# Log entry: distance to the site's neighbours and change in volume per atom of antimony-doped crystals

This entry collects 8 antimony-doped crystals. For each one I list the distance to the site's neighbours and change in volume per atom, calculated in UPET at the PET-OMAD-S level.

```
crystal    crystal structure                                                                defect  mean distance to neighbours (Å)  change in volume (%)
MgZnO2                  C2/m                                            Sb-doped, cell of 24 atoms                             2.29                  7.06
Mg2ZnCdO4               P4mm                                            Sb-doped, cell of 32 atoms                             2.31                  3.90
MgSiP2                 I-42d                                            Sb-doped, cell of 64 atoms                             2.49                  1.12
ZnS              zinc blende                                            Sb-doped, cell of 32 atoms                             2.51                  2.63
Si                  P6_3/mmc  Sb-doped, −1.5% biaxial strain in the (0001) plane, cell of 36 atoms                             2.54                  0.71
SiGe7                     R3                                            Sb-doped, cell of 32 atoms                             2.67                  1.81
AlMoGe                P3_212                                            Sb-doped, cell of 27 atoms                             2.77                  1.59
Pb2SeS                  R-3m                                            Sb-doped, cell of 28 atoms                             2.85                 −0.78
```

The change in volume per atom runs from −0.78 % for Sb-doped Pb2SeS up to 7.06 % for Sb-doped MgZnO2. The change in volume per atom and the distance to the site's neighbours tend to move in opposite directions in this table, although a few rows break the pattern.

Sb-doped SiGe7 and Sb-doped MgSiP2 do not fit the trend: change in volume per atom 1.81 % against 1.12 %, yet distance to the site's neighbours 2.67 Å against 2.49 Å, so the distance to the site's neighbours of Sb-doped SiGe7 is larger. The 3 crystals that contain zinc have a mean change in volume per atom of 4.53 %, the others one of 0.89 %.